Crystals of space group I-42m that contain sulfur: density and lattice parameter a

The table lists the density and lattice parameter a of 16 crystals of space group I-42m that contain sulfur. All values were calculated with r2SCAN in GPAW.

```
crystal    density (g/cm³)  a (Å)
Cu2HgSnS4              5.6   5.60
In3TlS4                5.5   7.83
Cu2HgGeS4              5.5   5.53
ZnCu2PbS4              5.3   5.51
GaAg2BiS4              5.2   5.84
InCd2CuS4              4.8   5.68
Cu3SbS4                4.7   5.38
FeCu2SnS4              4.5   5.45
ZnCu2GeS4              4.4   5.28
ZnAg2SiS4              4.4   5.25
CoCu2SiS4              4.0   5.20
ZnGa2S4                3.8   5.20
Na2SrPbS4              3.7   7.37
Na2SrSnS4              3.1   7.30
K2NaSbS4               2.7   7.76
Li3PS4                 1.9   5.59
```

We find no clear link between lattice parameter a and density in these crystals. Compare ZnCu2PbS4 and Li3PS4. Their lattice parameters a, 5.51 Å and 5.59 Å, are almost equal. Their densities, 5.3 g/cm³ and 1.9 g/cm³, are clearly different. The 3 crystals that contain sodium have a mean lattice parameter a of 7.48 Å. The others have a mean of 5.64 Å.